Formation energy, mean nearest-neighbour distance and minimum optical phonon frequency across crystals of space group Imma

Take 9 crystals of space group Imma. Their formation energy, mean nearest-neighbour distance and minimum optical phonon frequency were worked out with PET-OMAD-S in UPET 0.3.1, and that is what the table shows. Keep in mind that the mean atomic mass is fixed by the formula and isn't calculated.

```
crystal,formation energy (eV/atom),mean nearest-neighbour distance (Å),mean atomic mass (u),min. optical phonon at Γ (cm⁻¹)
TaVRe,-0.2860,2.661,139,115.5
Hf4SiC,-0.3772,2.329,126,71.6
ZrNbW,-0.0266,2.854,123,113.0
ZrVRe,-0.3106,2.739,109,133.4
LuAlSn,-0.3956,2.889,107,-66.5
TiVRe,-0.2419,2.649,95,135.2
LaGaSe3,-1.0257,2.654,89,-54.1
Zr4SiC,-0.4241,2.349,67,81.6
Ti4SiC,-0.3124,2.186,39,-44.4
```

- TiVRe comes out with the highest minimum optical phonon frequency in the table, 135.2 cm⁻¹, while LuAlSn has the lowest, -66.5 cm⁻¹.
- Looking across the table, a higher formation energy tends to come with a higher minimum optical phonon frequency.
- The tendency does not hold for every pair. ZrNbW has the higher formation energy (-0.0266 eV/atom against -0.3106 eV/atom for ZrVRe), yet its minimum optical phonon frequency of 113.0 cm⁻¹ is lower than that of ZrVRe, at 133.4 cm⁻¹.
- Of the crystals here, 3 contain rhenium. Their mean minimum optical phonon frequency is 128.0 cm⁻¹, against 16.9 cm⁻¹ for the others.

The way these tables are set up, imaginary phonon frequencies appear as negative values, so a single negative entry is enough to say the structure isn't stable in this form.